For 16 crystals of the Cu3Au type that contain germanium, the table gives the volume per atom and density as calculated with PBE using VASP 6.6.1. No calculation is needed for the mean atomic mass, which the formula fixes.

| crystal | mean atomic mass (u) | volume per atom (Å³) | density (g/cm³) |
|---|---|---|---|
| Os3Ge | 160.8 | 14.6 | 18.3 |
| W3Ge | 156.0 | 15.8 | 16.4 |
| HgGe3 | 104.6 | 21.1 | 8.2 |
| HfGe3 | 99.1 | 18.4 | 9.0 |
| Y3Ge | 84.8 | 26.0 | 5.4 |
| CdGe3 | 82.6 | 20.6 | 6.7 |
| GeSe3 | 77.4 | 21.0 | 6.1 |
| ZnGe3 | 70.8 | 18.7 | 6.3 |
| CuGe3 | 70.4 | 17.4 | 6.7 |
| CoGe3 | 69.2 | 16.2 | 7.1 |
| VGe3 | 67.2 | 16.8 | 6.6 |
| Ge3S | 62.5 | 19.3 | 5.4 |
| SiGe3 | 61.5 | 18.9 | 5.4 |
| Sc3Ge | 51.9 | 20.7 | 4.2 |
| K3Ge | 47.5 | 42.2 | 1.9 |
| Si3Ge | 39.2 | 16.0 | 4.1 |

The highest density is found for Os3Ge and the lowest for K3Ge, with 18.3 g/cm³ and 1.9 g/cm³. As a rule, the density is higher where the mean atomic mass is higher, with some exceptions. One exception is Y3Ge. It has a higher mean atomic mass than CoGe3, 84.8 u against 69.2 u, but a lower density, 5.4 g/cm³ against 7.1 g/cm³. Y3Ge has heavier atoms than CoGe3 and is still less dense. This follows from its larger volume per atom, 26.0 Å³ against 16.2 Å³, with density being mean atomic mass over volume per atom. In the series ZnGe3 6.3 g/cm³, CdGe3 6.7 g/cm³, HgGe3 8.2 g/cm³, one element moves down its group and the density rises at each step.